## Computed volume per atom and density of crystals that contain molybdenum

The table lists 16 crystals that contain molybdenum. For each one it gives the volume per atom and density. All values were calculated with PBEsol in SIESTA 5.4.2.

| crystal | structure | volume per atom (Å³) | density (g/cm³) |
|---|---|---|---|
| Hf3W2MoN6 | P3 | 11.39 | 13.2 |
| HfW2Mo3C6 | P3m1 | 10.59 | 11.8 |
| TaNbNiMo3 | Cmm2 | 15.26 | 11.3 |
| NbMo | Cmmm | 16.36 | 9.6 |
| WMo | CsCl type | 15.60 | 14.9 |
| Li2MoSnO6 | R3 | 10.53 | 5.1 |
| AlCo2Mo | P4/mmm | 11.89 | 8.4 |
| AgMoO3 | cubic perovskite | 11.64 | 7.2 |
| WMo3N2 | Imm2 | 11.97 | 11.6 |
| MoPbO4 | I4_1/a | 14.87 | 6.8 |
| Ti3MoSi3Ge | Pmm2 | 14.56 | 5.7 |
| Re3MoO12 | Im-3m | 13.33 | 6.6 |
| K2MoO4 | C2/m | 17.83 | 3.2 |
| W2Mo | I4/mmm | 15.66 | 16.4 |
| Al3Mo2 | I4/mmm | 15.25 | 5.9 |
| W2MoSe9 | Cmmm | 32.02 | 5.1 |

The density and the volume per atom vary here without a clear connection. A crystal's density depends only on how heavy its atoms are on average and how much room each one has. The mean atomic mass in u, divided by the volume per atom in Å³, times 1.6605, gives the density in g/cm³. W2MoSe9 has the largest volume per atom in the table, at 32.02 Å³. Li2MoSnO6 has the smallest, at 10.53 Å³.